Listed below are 13 silicon-doped crystals together with their distance to the site's neighbours, substitution energy and change in volume per atom. These values were obtained from calculations with PBEsol performed in VASP.

| crystal | crystal structure | defect | mean distance to neighbours (Å) | substitution energy (eV) | change in volume (%) |
|---|---|---|---|---|---|
| Cu2ZnSnSe4 | I-42m | Si-doped, cell of 32 atoms | 2.3438 | −0.01 | −2.1 |
| AlGaInSb3 | Pmm2 | Si-doped, cell of 24 atoms | 2.4667 | 1.01 | −2.1 |
| CaZn2Sb2 | P-3m1 | Si-doped, cell of 30 atoms | 2.4493 | 0.63 | −2.0 |
| Na3AsS4 | I-43m | Si-doped, cell of 32 atoms | 2.1387 | −1.02 | −1.3 |
| Ti4AlAsC2 | P-6m2 | Si-doped, cell of 32 atoms | 2.9424 | −0.51 | −1.1 |
| AlPO4 | C222_1 | Si-doped, cell of 24 atoms | 1.6404 | 4.52 | −0.8 |
| AlRu | CsCl type | Si-doped, cell of 32 atoms | 2.5205 | −0.62 | −0.5 |
| GaIn2As3 | P3m1 | Si-doped, cell of 36 atoms | 2.5385 | 1.41 | −0.4 |
| B4PN3 | Pmm2 | Si-doped, cell of 32 atoms | 1.9076 | 1.84 | −0.2 |
| GaInSbAs | R3m | Si-doped, cell of 28 atoms | 2.5339 | 1.14 | 0.4 |
| Al2InAsP2 | P3m1 | Si-doped, cell of 24 atoms | 2.4171 | 2.03 | 0.7 |
| AlGa2AsN2 | P3m1 | Si-doped, cell of 24 atoms | 2.2665 | 1.77 | 5.8 |
| YSc4GaN6 | P2/m | Si-doped, cell of 24 atoms | 2.6266 | 4.81 | 8.4 |

Crystals with a larger change in volume per atom generally also had a higher substitution energy. A comparison of Si-doped AlRu and Si-doped AlGaInSb3 gave a contrary result: Si-doped AlRu had a larger change in volume per atom (−0.5 %, against −2.1 % for Si-doped AlGaInSb3), but its substitution energy was lower (−0.62 eV, against 1.01 eV). A further exception was Si-doped GaInSbAs, which had a larger change in volume per atom than Si-doped AlPO4 (0.4 % against −0.8 %), yet its substitution energy of 1.14 eV was lower than that of Si-doped AlPO4, at 4.52 eV.